The table lists band gap, mean nearest-neighbour distance, ionisation energy and surface energy for 12 films that contain nitrogen. I calculated all values with PBE in VASP 6.6.1.

<table>
<tr><th>crystal</th><th>crystal structure</th><th>film</th><th>band gap (eV)</th><th>mean nearest-neighbour distance (Å)</th><th>ionisation energy (eV)</th><th>surface energy (J/m²)</th></tr>
<tr><td>In2PN(11-20)</td><td>P3m1</td><td>3.9 Å</td><td>1.5</td><td>2.177</td><td>5.3</td><td>0.35</td></tr>
<tr><td>ScAlGaN3(010)</td><td>Imm2</td><td>6.6 Å</td><td>1.9</td><td>2.088</td><td>4.5</td><td>0.93</td></tr>
<tr><td>AlGaAsN(11-20)</td><td>P3m1</td><td>9.0 Å</td><td>0.1</td><td>2.028</td><td>4.8</td><td>0.04</td></tr>
<tr><td>GaInN2(110)</td><td>I-42d</td><td>6.8 Å</td><td>0.8</td><td>1.966</td><td>5.4</td><td>1.42</td></tr>
<tr><td>InAlN2(110)</td><td>I-42d</td><td>8.4 Å</td><td>0.8</td><td>1.929</td><td>5.2</td><td>1.72</td></tr>
<tr><td>MgAl2N2(11-20)</td><td>R-3m</td><td>7.6 Å</td><td>0.5</td><td>1.928</td><td>3.9</td><td>1.80</td></tr>
<tr><td>AlGa5N6(10-10)</td><td>P31m</td><td>14.4 Å</td><td>1.9</td><td>1.914</td><td>5.9</td><td>1.65</td></tr>
<tr><td>Al3GaPN3(11-20)</td><td>P3m1</td><td>4.9 Å</td><td>1.4</td><td>1.914</td><td>5.1</td><td>1.12</td></tr>
<tr><td>GaN(10-10)</td><td>wurtzite</td><td>8.4 Å</td><td>1.5</td><td>1.892</td><td>5.7</td><td>1.53</td></tr>
<tr><td>GaAl3N4(11-20)</td><td>P3m1</td><td>4.7 Å</td><td>1.7</td><td>1.843</td><td>5.4</td><td>2.14</td></tr>
<tr><td>Si2N2O(010)</td><td>Cmc2_1</td><td>11.1 Å</td><td>3.1</td><td>1.660</td><td>6.6</td><td>2.02</td></tr>
<tr><td>LiNO2(110)</td><td>Imm2</td><td>13.9 Å</td><td>2.0</td><td>1.504</td><td>6.3</td><td>0.06</td></tr>
</table>

Si2N2O(010) has the highest ionisation energy in the table, 6.6 eV. MgAl2N2(11-20) has the lowest, 3.9 eV. Where the band gap is larger, the ionisation energy is mostly higher as well. One exception: ScAlGaN3(010) has a larger band gap than GaInN2(110), 1.9 eV against 0.8 eV, but its ionisation energy is lower, 4.5 eV against 5.4 eV.